# The elastic constant C11 and bulk modulus of crystals that contain silicon

In the table I have put together the elastic constant C11 and bulk modulus of 16 crystals that contain silicon. I calculated every value myself in VASP 6.6.1 at the PBEsol level.

```
crystal    structure  C11 (GPa)  bulk modulus (GPa)
MnCoIrSi       F-43m      327.5               254.8
TiSiC2           R3m      348.7               189.0
ZrCo2Si2      I4/mmm      329.5               200.1
Si4GeSn        I-4m2      152.5                77.5
MnFe2Si      Heusler      289.3               265.1
ZrSiO         P4/nmm      337.4               186.3
Cr3Si          Pm-3n      522.4               268.8
ZnSiAsP         P3m1      129.9                74.5
HfTiSi         P-62m      282.7               154.2
IrSi2       fluorite      215.6               196.5
CuSiO3           R3c      424.9               238.4
ZrTiSi        P4/nmm      184.5               141.8
MgSiN2          P3m1      297.9               158.6
TiTa2Si2      P4/mbm      381.1               205.4
Si5SnN8          I-4      335.3               234.6
Ni3Si     Cu3Au type      352.5               239.5
```

When I compared the bulk modulus with the elastic constant C11, a higher bulk modulus was most of the time linked to a higher elastic constant C11. I noticed at least one case that does not fit. With 265.1 GPa, the bulk modulus of MnFe2Si is higher than the 189.0 GPa of TiSiC2, but the elastic constant C11 of MnFe2Si is lower, at 289.3 GPa against 348.7 GPa.